Crystals that contain beryllium, minimum direct gaps

Calculated minimum direct gaps of 11 crystals that contain beryllium are given below. Method: HSE06@PBE. Program: GPAW. Structures: relaxed with PBEsol prior to these calculations. Mean atomic mass: from the formula, not from the calculations.

```json
[
  {"crystal": "Na2Be2O3 (P2_1/c)", "mean atomic mass (u)": 16, "minimum direct gap (eV)": 6.2},
  {"crystal": "Zn2BeSe3 (I-4m2)", "mean atomic mass (u)": 63, "minimum direct gap (eV)": 3.1},
  {"crystal": "BeCd2Te2Se (P3m1)", "mean atomic mass (u)": 95, "minimum direct gap (eV)": 1.3},
  {"crystal": "ZnBeCdTe3 (P3m1)", "mean atomic mass (u)": 95, "minimum direct gap (eV)": 2.1},
  {"crystal": "ZnBeGeSnP4 (I-4)", "mean atomic mass (u)": 49, "minimum direct gap (eV)": 1.9},
  {"crystal": "BeO (rock salt)", "mean atomic mass (u)": 13, "minimum direct gap (eV)": 10.7},
  {"crystal": "ZnBe3SO3 (Pm)", "mean atomic mass (u)": 22, "minimum direct gap (eV)": 2.6},
  {"crystal": "Be3CdF8 (C2/m)", "mean atomic mass (u)": 24, "minimum direct gap (eV)": 7.7},
  {"crystal": "ZnBeTeS (Cm)", "mean atomic mass (u)": 59, "minimum direct gap (eV)": 2.7},
  {"crystal": "CaBe2N2 (I4/mcm)", "mean atomic mass (u)": 17, "minimum direct gap (eV)": 4.0},
  {"crystal": "SrBe2N2 (I4/mcm)", "mean atomic mass (u)": 27, "minimum direct gap (eV)": 3.4}
]
```

In most cases, the higher the mean atomic mass, the smaller the minimum direct gap. One exception: Zn2BeSe3, with mean atomic mass 63 u, has a minimum direct gap of 3.1 eV, while ZnBeGeSnP4, with mean atomic mass 49 u, has 1.9 eV. So Zn2BeSe3 has the higher mean atomic mass but its minimum direct gap is larger.

Minimum direct gap: maximum 10.7 eV (BeO), minimum 1.3 eV (BeCd2Te2Se). Crystals that contain oxygen (3 of them) average 6.5 eV in minimum direct gap. The remaining crystals average 3.3 eV.